Table of density, volume per atom, lattice parameter c and elastic constant C13 for crystals of space group I-42d that contain arsenic

Calculations with WC, performed in SIESTA 5.4.2, provide the density, volume per atom, lattice parameter c and elastic constant C13 of the 6 crystals of space group I-42d that contain arsenic shown below.

| crystal | density (g/cm³) | volume per atom (Å³) | c (Å) | C13 (GPa) |
|---|---|---|---|---|
| ZnSiAs2 | 4.68 | 21.587 | 10.97 | 63.2 |
| ZnGeAs2 | 5.24 | 22.793 | 11.28 | 56.8 |
| MgSiAs2 | 3.53 | 23.804 | 10.68 | 52.4 |
| AlInAs2 | 4.72 | 25.636 | 11.77 | 50.5 |
| MgGeAs2 | 4.05 | 25.271 | 11.18 | 45.6 |
| MgSnAs2 | 4.32 | 28.137 | 12.01 | 42.5 |

Crystals with a higher elastic constant C13 generally have a smaller volume per atom. Against this tendency, the volume per atom of AlInAs2 is larger than that of MgGeAs2, 25.636 Å³ as opposed to 25.271 Å³, even though AlInAs2 has the higher elastic constant C13 of the two (50.5 GPa as opposed to 45.6 GPa). At 63.2 GPa, ZnSiAs2 has the highest elastic constant C13 in the table, and MgSnAs2, at 42.5 GPa, has the lowest.